**Fermi velocity and lattice parameter a of crystals of space group P3m1**

I ran WC calculations in GPAW 26.7.0 for 20 crystals of space group P3m1 and collected their Fermi velocity and lattice parameter a in the table below. Mean atomic mass is fixed by the formula, so it is not a result of these calculations.

| crystal | mean atomic mass (u) | mean Fermi velocity (×10⁵ m/s) | a (Å) |
|---|---|---|---|
| WMoC | 97.27 | 6.505 | 3.0367 |
| InAu2Pd | 153.79 | 7.483 | 3.0569 |
| TiTaC | 80.28 | 2.647 | 3.0593 |
| WSiC2 | 58.99 | 4.617 | 3.0921 |
| HfWC | 124.78 | 2.234 | 3.0999 |
| TaNbC | 95.29 | 3.202 | 3.1067 |
| HfWB | 124.38 | 3.294 | 3.1495 |
| HfTaC | 123.82 | 2.972 | 3.1623 |
| ZrTaC | 94.73 | 2.819 | 3.1756 |
| HfWSi | 130.14 | 3.488 | 3.2813 |
| AlWC2 | 58.71 | 3.240 | 3.2941 |
| Si3C | 24.07 | 5.622 | 3.3724 |
| RuPbAsP | 103.54 | 5.167 | 3.5920 |
| OsPbAsP | 125.83 | 4.651 | 3.6670 |
| RhPbAsP | 104.00 | 6.096 | 3.6724 |
| IrPbAsP | 126.33 | 5.915 | 3.6941 |
| GeSn2C | 80.52 | 4.471 | 3.8712 |
| InAgSe2 | 95.16 | 2.872 | 4.2876 |
| GeSn2Pb | 129.31 | 4.147 | 4.4978 |
| AgInTe2 | 119.47 | 2.882 | 4.5489 |

I find the highest Fermi velocity for InAu2Pd, 7.483 ×10⁵ m/s, and the lowest Fermi velocity for HfWC, 2.234 ×10⁵ m/s. There is no consistent pattern linking Fermi velocity to mean atomic mass among these entries.

Crystals that contain tantalum (4 of them) average 2.910 ×10⁵ m/s in Fermi velocity, while the remaining ones average 4.543 ×10⁵ m/s. A close match in Fermi velocity does not mean a close match in mean atomic mass. WSiC2 (4.617 ×10⁵ m/s) and OsPbAsP (4.651 ×10⁵ m/s) show this, with mean atomic masses of 58.99 u and 125.83 u.